Crystals of space group R-3 and their calculated volume per atom and density

This table gives the volume per atom and density of 8 crystals of space group R-3 as calculated with SevenNet-l3i5 in SevenNet. The column of mean atomic mass comes from the formula, not from the calculations.

| crystal | volume per atom (Å³) | density (g/cm³) | mean atomic mass (u) |
|---|---|---|---|
| AlFeO3 | 9.6 | 4.507 | 26 |
| CaSnB2O6 | 11.4 | 4.017 | 28 |
| Al3InO6 | 10.4 | 4.672 | 29 |
| MoSnH2O6 | 9.3 | 5.582 | 31 |
| Li2NbVS6 | 17.8 | 3.259 | 35 |
| MnGeO3 | 10.9 | 5.342 | 35 |
| CrSnF6 | 15.4 | 3.845 | 36 |
| FeCo6 | 11.1 | 8.782 | 58 |

The volume per atom spans from 9.3 Å³ for MoSnH2O6 to 17.8 Å³ for Li2NbVS6. The volume per atom and the density move mostly in opposite directions: a larger volume per atom usually goes with a lower density. The tendency does not hold for FeCo6 compared with AlFeO3. With 11.1 Å³ its volume per atom is larger than the 9.6 Å³ of AlFeO3, while its density of 8.782 g/cm³ is higher than 4.507 g/cm³. Density is the mean atomic mass divided by the volume per atom. For FeCo6 the larger volume is outweighed by the heavier atoms, 58 u compared with 26 u for AlFeO3, so FeCo6 ends up denser. If only the 5 crystals that contain oxygen are taken, the mean volume per atom is 10.3 Å³. For the crystals that remain it is 14.8 Å³. MnGeO3 and FeCo6 sit almost level in volume per atom (10.9 Å³ and 11.1 Å³), while their density values, 5.342 g/cm³ and 8.782 g/cm³, are well apart.